# Debye temperature and volume per atom for a set of crystals of 5 elements

Calculated values of the Debye temperature and volume per atom follow for 8 crystals of 5 elements. The method is PET-MAD-S 1.6, and the program is UPET. Unlike the other columns, the mean atomic mass is fixed by the chemical formula.

```
crystal        structure  elastic Debye temperature (K)  volume per atom (Å³)  mean atomic mass (u)
Ag10P2S8ICl3          Cm                            167                 22.11                    68
Zn4In2CuAgSe8       Amm2                            231                 24.43                    81
HfWSiGeO8            P-1                            663                 10.12                    49
Sr2Al3Ge3PbH3         R3                            309                 19.67                    57
AlGaCu2SeS3           P1                            338                 19.24                    50
ZrHfTiRuN4            Pm                            567                 10.69                    59
ZnCu2GeTeSe3          P1                            250                 23.13                    79
Y2Re4SiGeC2         Amm2                            344                 15.71                   105
```

In most cases, a crystal whose Debye temperature is higher has a smaller volume per atom. Compare Zn4In2CuAgSe8 with Ag10P2S8ICl3: the Debye temperature is 231 K and 167 K, so Zn4In2CuAgSe8 has the higher Debye temperature. The volume per atom of Zn4In2CuAgSe8 (24.43 Å³) is nevertheless larger than that of Ag10P2S8ICl3 (22.11 Å³). The highest Debye temperature belongs to HfWSiGeO8 (663 K), the lowest Debye temperature to Ag10P2S8ICl3 (167 K).